## Crystals that contain silicon and their bulk modulus and mean nearest-neighbour distance

Here we collect 20 crystals that contain silicon. For each one the table gives the bulk modulus and mean nearest-neighbour distance, calculated with PET-OMat-S using UPET.

| crystal | structure | bulk modulus (GPa) | mean nearest-neighbour distance (Å) |
|---|---|---|---|
| Hf3TiSi8 | C222 | 132 | 2.605 |
| Zr2GaSi3 | C2/m | 114 | 2.602 |
| Li4Ga4SiGe3 | P-43m | 55 | 2.576 |
| Ti2TaNbSi8 | C222 | 159 | 2.550 |
| MgTa11Si8 | P4/m | 190 | 2.544 |
| RhSi | P2_13 | 212 | 2.499 |
| TiVSi4 | P2_1/m | 141 | 2.478 |
| Ni5Ru3Si2Ge2 | P3m1 | 204 | 2.421 |
| W2Mo4Si3 | C2 | 147 | 2.408 |
| CoPtIr2Si4 | Pm | 195 | 2.379 |
| Ni2PtIrSi2 | P3m1 | 167 | 2.355 |
| V2CoNiSi2 | R3m | 180 | 2.334 |
| NiCuSi2 | Pmn2_1 | 133 | 2.330 |
| Co2PdSi6 | P-3m1 | 140 | 2.311 |
| HfSi3Ge2C2 | R3m | 117 | 2.143 |
| Si3C | P3m1 | 112 | 2.034 |
| Si3GeC2 | Pmm2 | 136 | 2.000 |
| Cd2SiGeO6 | R-3 | 197 | 1.927 |
| Mg4Si3GeN8 | P1 | 163 | 1.845 |
| SiSnC8 | Cm | 261 | 1.651 |

The mean nearest-neighbour distance ranges from 1.651 Å for SiSnC8 up to 2.605 Å for Hf3TiSi8. Knowing the bulk modulus of one of these crystals tells you little about its mean nearest-neighbour distance. Zr2GaSi3 and Si3C almost match in bulk modulus, at 114 GPa and 112 GPa, but differ clearly in mean nearest-neighbour distance, at 2.602 Å and 2.034 Å.